Survey of bulk modulus, Young's modulus, formation energy and volume per atom across crystals of space group Cmc2_1

Calculations with PET-OMat-S in UPET 0.3.1 provided the bulk modulus, Young's modulus, formation energy and volume per atom of 14 crystals of space group Cmc2_1, which are presented in the following table.

\begin{tabular}{lrrrr}
\hline
crystal & bulk modulus (GPa) & Young's modulus (GPa) & formation energy (eV/atom) & volume per atom (Å³) \\
\hline
Zr2TaCo2Si3 & 172 & 254 & -0.79 & 14.96 \\
Pd3PtSi4 & 151 & 153 & -0.57 & 15.14 \\
Ba2PbP2 & 31 & 36 & -0.76 & 33.09 \\
Al3As2P & 71 & 106 & -0.53 & 22.58 \\
GaIn2P3 & 64 & 93 & -0.29 & 24.41 \\
MgCd2Se2S & 47 & 43 & -0.86 & 27.50 \\
Na6ZnSe2S2 & 28 & 32 & -1.04 & 23.45 \\
Pd3PtGe4 & 127 & 121 & -0.46 & 16.69 \\
GaIn2N3 & 130 & 168 & -0.12 & 14.53 \\
Cu2GeSe2S & 63 & 70 & -0.25 & 21.04 \\
Al3AsP2 & 77 & 111 & -0.58 & 21.70 \\
CoPt3Si4 & 178 & 199 & -0.64 & 14.44 \\
Li2La2Si2Sn & 55 & 90 & -0.59 & 22.87 \\
Pd4Si3Ge & 135 & 128 & -0.50 & 15.47 \\
\hline
\end{tabular}

The volume per atom ranges from 14.44 Å³ for CoPt3Si4 to 33.09 Å³ for Ba2PbP2. An inverse relation between volume per atom and bulk modulus is apparent. Crystals whose volume per atom is larger generally have a lower bulk modulus, though not in every case.

One departure from the trend concerns Pd3PtSi4 and GaIn2N3. With 15.14 Å³ against 14.53 Å³, Pd3PtSi4 has the larger volume per atom, but its bulk modulus (151 GPa) is higher than that of GaIn2N3 (130 GPa). The comparison of Al3As2P with Cu2GeSe2S gives a further exception. With 22.58 Å³, the volume per atom of Al3As2P is larger than the 21.04 Å³ of Cu2GeSe2S, whereas the bulk modulus of Al3As2P, at 71 GPa, is higher than that of Cu2GeSe2S, at 63 GPa. The 4 crystals that contain phosphorus have a mean volume per atom of 25.45 Å³, compared with 18.61 Å³ for the remaining ones.